Calculations with PET-OMat-S, performed in UPET, provide the elastic constant C33 and minimum optical phonon frequency of the 16 crystals of space group R3 gathered in the following table.

```
crystal,C33 (GPa),min. optical phonon at Γ (cm⁻¹)
BaHfTi2O6,190.1,95
FeIr3Sn4,192.3,64
Cd2WGeO6,97.4,70
V3Al3P8,60.6,64
Mg2ZrHfS6,111.0,75
VAl2BiO6,259.7,131
Al4Co3Ni,249.7,134
FeRuBi2O6,104.3,84
TiIn3O6,172.8,102
MnCuGe2O6,215.2,87
AlGa5Sb3As3,112.6,46
Fe2SnPbO6,179.3,84
TiNbMn2O6,187.2,130
Li2WSnS6,23.8,12
Al3GaS6,162.5,107
Si3Ge3N8,439.9,169
```

In most cases, a crystal with a higher elastic constant C33 than another also has a higher minimum optical phonon frequency. Among the departures from this tendency is FeIr3Sn4. Its elastic constant C33 of 192.3 GPa exceeds the 162.5 GPa of Al3GaS6, whereas its minimum optical phonon frequency (64 cm⁻¹) is lower than the 107 cm⁻¹ found for Al3GaS6. The 3 crystals that contain germanium have a mean elastic constant C33 of 250.8 GPa, compared with 154.3 GPa for the rest.